For 10 crystals of space group Cmmm, the density, density of states near the Fermi level and mean nearest-neighbour distance were calculated with LAK using VASP 6.6.1, and the results are collected in the table below. Note on the mean atomic mass: it follows from the composition and is not an output of the calculations.

\begin{tabular}{lrrrr}
\hline
crystal & mean atomic mass (u) & density (g/cm³) & DOS within 0.2 eV of the Fermi level (states/eV per atom) & mean nearest-neighbour distance (Å) \\
\hline
ZrNb3C4 & 52 & 7.2 & 0.35 & 2.2796 \\
Zr3NbN4 & 53 & 7.3 & 0.39 & 2.2826 \\
ZrHf3C4 & 84 & 10.9 & 0.11 & 2.3348 \\
GeSnS4 & 53 & 4.0 & 0.06 & 2.4304 \\
Al4Ni3Pt & 60 & 7.8 & 0.39 & 2.5241 \\
Al4Ni3Ag & 49 & 6.1 & 0.32 & 2.5586 \\
ZrTiSi2 & 49 & 4.8 & 0.54 & 2.6437 \\
TaWSi2Ge2 & 94 & 10.5 & 0.23 & 2.6821 \\
AgMo & 102 & 9.7 & 0.73 & 2.6941 \\
TaW & 182 & 17.3 & 0.77 & 2.8060 \\
\hline
\end{tabular}

Crystals with a higher density generally have a higher mean atomic mass as well, although the trend is not without exceptions. The tendency does not hold for ZrHf3C4 and AgMo. The density is 10.9 g/cm³ for ZrHf3C4 and 9.7 g/cm³ for AgMo, while the mean atomic mass is 84 u and 102 u respectively, so the mean atomic mass of ZrHf3C4 is lower. AgMo is the less dense of the two even though its atoms are heavier. The reason is that they take up more room, with a volume per atom of 17.4 Å³ against 12.8 Å³ for ZrHf3C4. Al4Ni3Ag and GeSnS4 provide a further counter-example. The density is higher for Al4Ni3Ag than for GeSnS4, at 6.1 g/cm³ and 4.0 g/cm³ respectively, whereas the mean atomic mass of Al4Ni3Ag (49 u) is lower than that of GeSnS4 (53 u). The heavier atoms of GeSnS4 are outweighed by the space they occupy: the volume per atom is 22.4 Å³ for GeSnS4 and 13.3 Å³ for Al4Ni3Ag. This is why GeSnS4 is less dense than Al4Ni3Ag. The density ranges from 4.0 g/cm³ for GeSnS4 to 17.3 g/cm³ for TaW.